Computed change in volume per atom and distance to the site's neighbours, point defects in crystals that contain zirconium

Here we list 8 point defects in crystals that contain zirconium together with their change in volume per atom and distance to the site's neighbours. The values are results of MACE-MPA-0 calculations that we run in MACE.

```
crystal  crystal structure                                             defect  change in volume (%)  mean distance to neighbours (Å)
Zr2N2O                Immm       10% V, +3% biaxial strain in the (100) plane                -3.132                             2.01
ZrN              rock salt                                             3.7% V                -0.794                             2.26
Zr3HfO8               Amm2                          Y-doped, cell of 24 atoms                 2.867                             2.28
Zr5CN4                R-3m                                              5% Hf                -0.257                             2.30
Zr2CN               P4/mmm                                           8.33% Hf                -0.450                             2.35
Zr5HfN6              P-6m2                                            16.7% B                 3.275                             2.37
ZrHfN2               P-6m2                                           5.56% Se                 3.486                             2.49
ZrSi                  Pnma  12.5% Al, −1.6% biaxial strain in the (001) plane                 0.724                             2.72
```

ZrSi with 12.5% Al shows the largest distance to the site's neighbours in the table, at 2.72 Å, while Zr2N2O with 10% V has the smallest, at 2.01 Å. As a rule, where the distance to the site's neighbours is larger, the change in volume per atom is larger too. Compare Zr2CN with 8.33% Hf with Y-doped Zr3HfO8: Zr2CN with 8.33% Hf has the larger distance to the site's neighbours, 2.35 Å against 2.28 Å, while its change in volume per atom of -0.450 % is smaller than the 2.867 % of Y-doped Zr3HfO8. Zr2CN with 8.33% Hf and Zr5HfN6 with 16.7% B have nearly the same distance to the site's neighbours (2.35 Å and 2.37 Å), but clearly different changes in volume per atom (-0.450 % and 3.275 %).